## A comparison of maximum shift of a host atom and outward shift of the neighbours across point defects in crystals that contain oxygen

For 9 point defects in crystals that contain oxygen, the maximum shift of a host atom and outward shift of the neighbours were calculated with SevenNet-0, using SevenNet 0.13.0, and the results are collected in the following table.

```
crystal	crystal structure	defect	max. shift of a host atom (Å)	mean outward shift of neighbours (Å)
Co3O4	Fd-3m	O vacancy, cell of 27 atoms	0.25	0.11
BaZnBO3F	P-6	O vacancy, cell of 27 atoms	0.52	-0.22
KZn2BBr2O3	R32	B vacancy, cell of 35 atoms	0.11	0.07
TiPbSO2	P4mm	Pb vacancy, cell of 29 atoms	0.24	0.14
Rh2O3	R-3c	O vacancy, cell of 39 atoms	0.14	-0.03
BaTiO3	P4mm	O vacancy (next to 2 Ti), cell of 29 atoms	0.12	0.11
HfO2	P4_2/nmc	Hf vacancy, −3% biaxial strain in the (001) plane, cell of 23 atoms	0.28	0.25
WSiGe2O8	Immm	W-on-Ge antisite, cell of 24 atoms	0.14	0.10
HfSi3O8	P2	Si vacancy (site 3 of 3), cell of 23 atoms	0.33	0.17
```

Comparing the maximum shift of a host atom with the outward shift of the neighbours across the table reveals no consistent pattern.